Here we compare 12 crystals of space group Amm2 in terms of their Debye temperature and density. The values were computed with PET-OMat-S, using UPET.

```json
[
  {"crystal": "CuAuPd4Sn2", "elastic Debye temperature (K)": 186.2, "density (g/cm³)": 11.544},
  {"crystal": "TiTaNb2Co4", "elastic Debye temperature (K)": 324.4, "density (g/cm³)": 9.652},
  {"crystal": "GaB3Sb4", "elastic Debye temperature (K)": 345.9, "density (g/cm³)": 5.794},
  {"crystal": "Fe4NiCu2Pt", "elastic Debye temperature (K)": 367.3, "density (g/cm³)": 10.219},
  {"crystal": "Al2Ga2AsP3", "elastic Debye temperature (K)": 429.0, "density (g/cm³)": 3.482},
  {"crystal": "Al3NiCuRh", "elastic Debye temperature (K)": 442.1, "density (g/cm³)": 6.532},
  {"crystal": "Co5RuW2", "elastic Debye temperature (K)": 465.2, "density (g/cm³)": 13.143},
  {"crystal": "MnFeCoNi9", "elastic Debye temperature (K)": 482.7, "density (g/cm³)": 8.742},
  {"crystal": "Fe3CoNi4B4", "elastic Debye temperature (K)": 600.6, "density (g/cm³)": 7.956},
  {"crystal": "Nb2WCN2", "elastic Debye temperature (K)": 687.0, "density (g/cm³)": 10.343},
  {"crystal": "CrCoB2", "elastic Debye temperature (K)": 795.3, "density (g/cm³)": 6.741},
  {"crystal": "VMoB2", "elastic Debye temperature (K)": 816.0, "density (g/cm³)": 7.179}
]
```

The Debye temperature is highest for VMoB2 (816.0 K) and lowest for CuAuPd4Sn2 (186.2 K). The Debye temperature does not follow the density in any recognisable way across this set. The 3 crystals that contain copper have a mean Debye temperature of 331.9 K, the others one of 549.6 K.